What follows is a table of shear modulus, bulk modulus and Poisson's ratio for 15 crystals of space group P6/mmm, computed with PET-MAD-S 1.6 in UPET. The mean atomic mass is fixed by the formula, so it is not something the calculations produced.

```
crystal   shear modulus (GPa)  mean atomic mass (u)  bulk modulus (GPa)  Poisson's ratio
LaIr3Pb2                64.37                 188.3               144.1            0.306
Cu3W4                   82.08                 132.3               226.3            0.338
In                       6.34                 114.8                38.0            0.421
SrIn2                   26.06                 105.8                33.9            0.194
LaAg3B2                 41.38                  80.7               111.4            0.335
LaRu3B2                 85.40                  77.3               185.2            0.300
TaB2                   200.22                  67.5               250.4            0.184
CaZn3Cu2                37.27                  60.6                76.0            0.289
NaZn3Al                 18.50                  49.2                56.9            0.353
NbAl2                   73.77                  49.0               142.8            0.280
LiGa2                   27.07                  48.8                49.1            0.267
NbB2                   161.48                  38.2               198.2            0.180
MoO3                   105.65                  36.0               163.1            0.234
VB2                    239.55                  24.2               242.3            0.128
LiMgC12                 92.75                  12.5               141.4            0.231
```

The shear modulus and the bulk modulus mostly move together in this table, with a higher shear modulus usually meaning a higher bulk modulus. An example that does not fit is MoO3, whose shear modulus of 105.65 GPa is higher than the 82.08 GPa of Cu3W4, while its bulk modulus, at 163.1 GPa, is lower than the 226.3 GPa of Cu3W4. The shear modulus is highest for VB2 (239.55 GPa) and lowest for In (6.34 GPa). Do not expect a simple trend in VB2 239.55 GPa, NbB2 161.48 GPa, TaB2 200.22 GPa: a single element moves down its group, but the shear modulus neither rises nor falls throughout.